This section reports calculated values of the band gap, density and lattice parameter a for 10 crystals of space group P4_2/mnm that contain sulfur. All calculations were carried out in VASP 6.6.1 at the r2SCAN level.

<table>
<tr><th>crystal</th><th>band gap (eV)</th><th>density (g/cm³)</th><th>a (Å)</th></tr>
<tr><td>MgS</td><td>4.1</td><td>1.99</td><td>6.8094</td></tr>
<tr><td>BeS</td><td>3.8</td><td>2.25</td><td>5.9127</td></tr>
<tr><td>KNiPS4</td><td>1.2</td><td>2.30</td><td>8.2804</td></tr>
<tr><td>TiS2</td><td>0.0</td><td>3.16</td><td>5.8634</td></tr>
<tr><td>ZnS</td><td>2.9</td><td>3.94</td><td>6.5429</td></tr>
<tr><td>V2MoS6</td><td>0.0</td><td>4.05</td><td>5.7368</td></tr>
<tr><td>Fe2TeS6</td><td>0.0</td><td>4.06</td><td>5.6979</td></tr>
<tr><td>CdS</td><td>1.7</td><td>4.49</td><td>7.1341</td></tr>
<tr><td>HgS</td><td>0.0</td><td>7.03</td><td>7.2123</td></tr>
<tr><td>WS2</td><td>0.0</td><td>7.45</td><td>5.8373</td></tr>
</table>

The series ZnS 2.9 eV, CdS 1.7 eV, HgS 0.0 eV replaces one element by successive members further down the same group. The band gap decreases with every step. In general, the density is lower where the band gap is larger. A counterexample is provided by CdS and TiS2. The former has the larger band gap, 1.7 eV as opposed to 0.0 eV, but the higher density, 4.49 g/cm³ as opposed to 3.16 g/cm³. Another case of this kind concerns ZnS and KNiPS4. The band gap of ZnS, at 2.9 eV, is larger than the 1.2 eV found for KNiPS4. Nevertheless, its density is higher, with 3.94 g/cm³ compared with 2.30 g/cm³.